## Density, mean nearest-neighbour distance and density of states near the Fermi level for crystals that contain thorium

The following table contains calculated density, mean nearest-neighbour distance and density of states near the Fermi level for 15 crystals that contain thorium. All calculations used PBEsol and were run in the unnamed code.

| crystal | structure | density (g/cm³) | mean nearest-neighbour distance (Å) | DOS within 0.2 eV of the Fermi level (states/eV per atom) |
|---|---|---|---|---|
| Th3Y | Cu3Au type | 10.664 | 3.5093 | 1.45 |
| ThGa | CsCl type | 10.319 | 3.1595 | 1.25 |
| Th2Ge | I4/mcm | 11.116 | 3.0765 | 0.73 |
| Th2Zn | I4/mcm | 11.414 | 3.0062 | 1.12 |
| ThPt | Cmcm | 14.843 | 2.9752 | 0.69 |
| ThSi | P6_3/mmc | 6.641 | 2.9036 | 0.42 |
| Th2Au3Pt | P-6m2 | 15.957 | 2.8630 | 0.74 |
| ThRh | Cmcm | 12.420 | 2.8509 | 0.60 |
| ThInNi | P-62m | 10.810 | 2.8246 | 0.56 |
| ThAlRh | P-62m | 10.023 | 2.7808 | 0.63 |
| ThCo2 | I4/mmm | 11.581 | 2.5774 | 0.91 |
| ThCu2Ge2 | I4/mmm | 9.781 | 2.5727 | 0.37 |
| ThNi2Ge2 | I4/mmm | 10.014 | 2.5177 | 0.57 |
| ThOs2B2 | Fddd | 14.152 | 2.2354 | 0.31 |
| ThB6 | Pm-3m | 7.231 | 1.8111 | 0.23 |

Th3Y shows the highest density of states near the Fermi level of all entries, 1.45 states/eV per atom. At the other end of the range lies ThB6, with 0.23 states/eV per atom. As a rule, though not in every case, the density of states near the Fermi level is higher for crystals whose mean nearest-neighbour distance is larger.

ThSi and ThCo2 provide a counterexample. The mean nearest-neighbour distance of ThSi is larger (2.9036 Å against 2.5774 Å), but the density of states near the Fermi level of ThSi is lower (0.42 states/eV per atom against 0.91 states/eV per atom). ThCo2 (2.5774 Å) and ThCu2Ge2 (2.5727 Å) differ little in mean nearest-neighbour distance. Their densities of states near the Fermi level, 0.91 states/eV per atom and 0.37 states/eV per atom, are however clearly distinct.